# Computed density and mean nearest-neighbour distance of selected crystals that contain platinum

For 12 crystals that contain platinum, the table reports the density and mean nearest-neighbour distance, computed at the PBE level in VASP. The column of mean atomic mass is computed from composition, not from the calculations.

| crystal | density (g/cm³) | mean atomic mass (u) | mean nearest-neighbour distance (Å) |
|---|---|---|---|
| AuPdPt2 (Pmm2) | 17.8 | 173.39 | 2.7758 |
| FeAgPt2 (P4/mmm) | 15.0 | 138.47 | 2.7685 |
| CdAu2Pt2Ge (P-6m2) | 15.4 | 161.52 | 2.7207 |
| MnCoPt2 (Pmmm) | 15.0 | 126.01 | 2.6785 |
| FePtSe2 (P-3m1) | 9.4 | 102.22 | 2.6231 |
| Al3CuPd3Pt (P4mm) | 9.5 | 82.35 | 2.6211 |
| Cu5Pt (P4/mmm) | 11.2 | 85.47 | 2.5490 |
| TiPtSi2 (Pmma) | 8.3 | 74.78 | 2.5476 |
| CoNiPt2 (Pmm2) | 15.6 | 126.95 | 2.5434 |
| Mn4PdPt (R-3m) | 8.5 | 86.88 | 2.5327 |
| Al8CoCu2Pt (C222) | 5.5 | 49.75 | 2.5094 |
| Ni2Pt2Si3Ge (Pm) | 9.7 | 83.05 | 2.3711 |

- The mean nearest-neighbour distance and the mean atomic mass broadly increase together: where the mean nearest-neighbour distance is larger, the mean atomic mass is usually higher.
- Al3CuPd3Pt and CoNiPt2 run against the tendency: with a mean nearest-neighbour distance of 2.6211 Å against 2.5434 Å, Al3CuPd3Pt has the larger mean nearest-neighbour distance, whereas its mean atomic mass, 82.35 u against 126.95 u, is lower.
- A similar mean nearest-neighbour distance does not imply a similar mean atomic mass: TiPtSi2 (2.5476 Å, 74.78 u) and CoNiPt2 (2.5434 Å, 126.95 u) are an example.
- Values of the mean nearest-neighbour distance lie between 2.3711 Å, for Ni2Pt2Si3Ge, and 2.7758 Å, for AuPdPt2.